## Computed minimum direct gaps: crystals of four elements

vdW-DF calculations in SIESTA give the minimum direct gaps shown below for 8 crystals of four elements. All crystal structures had been relaxed with r2SCAN+D3(BJ) before these calculations. The mean atomic mass is not a calculated result but follows from the formula.

```
crystal,structure,minimum direct gap (eV),mean atomic mass (u)
AlBAsN,Amm2,2.64,32
PtSnSe2S2,P2/m,1.19,89
Hf2TiSe3S3,Cm,0.40,82
InBAsN,Amm2,1.16,54
H5C5N3O,P-1,2.41,9
WMo3Se4S4,R3m,1.43,76
GaBAsN,Amm2,1.90,42
SrBiS2F,P4/nmm,0.84,76
```

Broadly, a crystal with a larger minimum direct gap has a lower mean atomic mass. This does not hold for PtSnSe2S2 and SrBiS2F. Although PtSnSe2S2 has the larger minimum direct gap (1.19 eV against 0.84 eV), its mean atomic mass of 89 u is higher than the 76 u of SrBiS2F.